# Calculated electron affinity, ionisation energy and minimum direct gap of films that contain oxygen

Listed below are the electron affinity, ionisation energy and minimum direct gap of 7 films that contain oxygen, each of them calculated at the revTPSS level with VASP. Before these calculations were carried out, the crystal structures had been relaxed with a different method, PBEsol.

```
crystal      crystal structure    film  electron affinity (eV)  ionisation energy (eV)  minimum direct gap (eV)
TaNbO5(100)             Pmn2_1   5.8 Å                     3.8                     6.1                     2.63
GaHO2(010)                Pnma   6.0 Å                     4.2                     7.4                     3.16
ZrHfO4(001)             P2_1/c   5.4 Å                     2.9                     6.7                     3.84
LiAlO2(001)           P4_12_12   6.3 Å                     2.3                     6.3                     4.05
SiGeO4(110)             C222_1  10.0 Å                     4.1                     8.1                     4.07
YTaO4(010)              P2_1/c   4.9 Å                     3.1                     7.6                     4.54
SiO2(100)                 P2_1   8.7 Å                     2.8                     8.3                     5.61
```

Of all the crystals listed, SiO2(100) shows the highest ionisation energy (8.3 eV), while the lowest ionisation energy belongs to TaNbO5(100) (6.1 eV). The minimum direct gap and the ionisation energy broadly move together in this set, so that crystals with a larger minimum direct gap mostly show a higher ionisation energy as well.

LiAlO2(001) runs against this tendency: its minimum direct gap of 4.05 eV is larger than that of GaHO2(010) (3.16 eV), yet its ionisation energy, 6.3 eV, is lower than the 7.4 eV found for GaHO2(010). A close match in minimum direct gap does not guarantee a similar ionisation energy: LiAlO2(001) and SiGeO4(110), with 4.05 eV and 4.07 eV, have an ionisation energy of 6.3 eV and 8.1 eV respectively.